For 11 crystals of space group I-42m, we calculated the band gap, volume per atom and effective electron mass with PBEsol in GPAW, and the results are collected below.

```
crystal,band gap (eV),volume per atom (Å³),electron mass (mₑ)
Ga2CdSiAs4,0.339,23.4,0.03
Hf3SnO8,3.703,11.1,0.66
Na2CdSnSe4,1.313,24.6,0.18
Zn2InAgSe4,0.407,24.7,0.05
CaCu2SnSe4,0.304,25.3,0.08
ZrHf3S8,0.927,19.9,0.22
Cd4TeSeS2,0.592,27.6,0.07
Zn2GaCuS4,1.235,18.9,0.15
Al4GeSb2Se,0.685,26.4,0.12
TiCu4S4,1.404,16.8,0.78
BaAl2SnO6,0.873,11.0,0.25
```

Cd4TeSeS2 has the largest volume per atom in the table, at 27.6 Å³, while BaAl2SnO6 has the smallest volume per atom, at 11.0 Å³. The volume per atom and the effective electron mass run roughly against each other in this table, in that a larger volume per atom usually comes with a smaller effective electron mass. Comparing Al4GeSb2Se and Ga2CdSiAs4 shows an exception. The volume per atom is larger for Al4GeSb2Se (26.4 Å³) than for Ga2CdSiAs4 (23.4 Å³). The effective electron mass, however, is larger for Al4GeSb2Se (0.12 mₑ) than for Ga2CdSiAs4 (0.03 mₑ).